For 12 crystals that contain silicon, we calculated the density, formation energy and volume per atom with PW91, using SIESTA. The results are given below. Mean atomic masses are obtained from the formula and are not results of the calculations.

| crystal | density (g/cm³) | formation energy (eV/atom) | volume per atom (Å³) | mean atomic mass (u) |
|---|---|---|---|---|
| Si2N2O (Cmc2_1) | 2.743 | -1.68 | 12.13 | 20 |
| Si3GeSn2N8 (Pm) | 4.713 | -0.40 | 12.74 | 36 |
| Co2Ni4PtIrSi8 (Cm) | 7.715 | -0.53 | 12.98 | 60 |
| SiSn6Pb5 (P1) | 6.377 | 0.18 | 38.55 | 148 |
| TiIrRu2Si4 (Pm) | 8.199 | -0.48 | 14.04 | 69 |
| TiNbSi4 (F222) | 4.801 | -0.54 | 14.59 | 42 |
| Ir2SiGe (Pmn2_1) | 13.114 | -0.42 | 15.36 | 121 |
| CoNi2PtSi4 (Pm) | 7.702 | -0.52 | 13.04 | 60 |
| Sc2Si2O7 (C2/m) | 3.318 | -3.34 | 11.74 | 23 |
| Si2Sn2C (R3m) | 4.525 | 0.65 | 22.43 | 61 |
| Ni2Ru2Si3Ge (Pm) | 7.304 | -0.42 | 13.54 | 60 |
| NiRu3Si3Ge (Pm) | 7.763 | -0.43 | 13.87 | 65 |

- The mean atomic mass mostly increases together with the density.
- The trend does not hold for Co2Ni4PtIrSi8 and SiSn6Pb5. Although the density of Co2Ni4PtIrSi8 is higher (7.715 g/cm³ compared with 6.377 g/cm³), its mean atomic mass is lower, at 60 u against 148 u.
- The volume per atom of SiSn6Pb5, 38.55 Å³, exceeds that of Co2Ni4PtIrSi8, 12.98 Å³. This accounts for the lower density of SiSn6Pb5, even though its atoms are heavier.
- Averaged over the 3 crystals that contain iridium, the density is 9.676 g/cm³, against 5.472 g/cm³ for the other crystals.

Whether each of these crystals can be synthesised is not established by such calculations. Some of them exist only on paper.